Crystals of space group Pm: mean nearest-neighbour distance and formation energy

UPET calculations with PET-OMAD-S gave the mean nearest-neighbour distance and formation energy of the 10 crystals of space group Pm in the table.

| crystal | mean nearest-neighbour distance (Å) | formation energy (eV/atom) |
|---|---|---|
| AlGaIn2Sb4 | 2.693 | -0.09 |
| AlIn5Sb4As2 | 2.668 | -0.11 |
| ZnCd3Te2Se2 | 2.591 | -0.47 |
| LaLu4Sc3S12 | 2.585 | -1.85 |
| Hg4SeS3 | 2.552 | -0.19 |
| Zn4Cd4TeSe3S4 | 2.434 | -0.61 |
| Al5GaP6 | 2.365 | -0.54 |
| Ga2InBP4 | 2.188 | -0.17 |
| Si6GeC | 2.157 | 0.15 |
| SiGe5N8 | 1.807 | -0.37 |

Of all entries, Si6GeC reaches the highest formation energy, 0.15 eV/atom, while LaLu4Sc3S12 has the lowest formation energy, -1.85 eV/atom. Here the mean nearest-neighbour distance gives no clear indication of the formation energy. Although LaLu4Sc3S12 and Hg4SeS3 almost match in mean nearest-neighbour distance, at 2.585 Å and 2.552 Å, their formation energies differ clearly, at -1.85 eV/atom and -0.19 eV/atom.

Such calculations cannot tell whether all of these crystals can be prepared. Some of them are known only on paper.